This table holds calculated volume per atom and net spin moment per atom for 8 crystals that contain gadolinium. The method was PBE+U, and the program was VASP. The column of mean atomic mass needs no calculation. The formula fixes it.

| crystal | volume per atom (Å³) | net moment per atom (μB) | mean atomic mass (u) |
|---|---|---|---|
| Gd3Zn7Au4 (Immm) | 19.31 | 1.566 | 122.7 |
| Gd4In5Co2 (P2/m) | 24.41 | 2.519 | 120.1 |
| Gd2CoRh5B2 (P4/mbm) | 14.51 | 1.163 | 91.0 |
| GdGaNi2Si2 (Cmcm) | 15.36 | 1.203 | 66.8 |
| RbGdPdO3 (C2/m) | 16.54 | 1.167 | 66.2 |
| CaGdNi8B2 (P6/mmm) | 12.56 | 0.597 | 57.4 |
| GdFe4B4 (P4_2/n) | 10.33 | 0.681 | 47.1 |
| LiGdS2O8 (P-4n2) | 14.79 | 0.583 | 29.7 |

In most cases, where the net spin moment per atom is larger, the volume per atom is larger. Compare GdFe4B4 and LiGdS2O8. GdFe4B4 has the larger net spin moment per atom, 0.681 μB against 0.583 μB. Its volume per atom, 10.33 Å³, is still smaller than the 14.79 Å³ of LiGdS2O8.

The volume per atom spans from 10.33 Å³ for GdFe4B4 to 24.41 Å³ for Gd4In5Co2. Group 1: the 3 crystals that contain boron, mean volume per atom 12.47 Å³. Group 2: all others, mean volume per atom 18.08 Å³.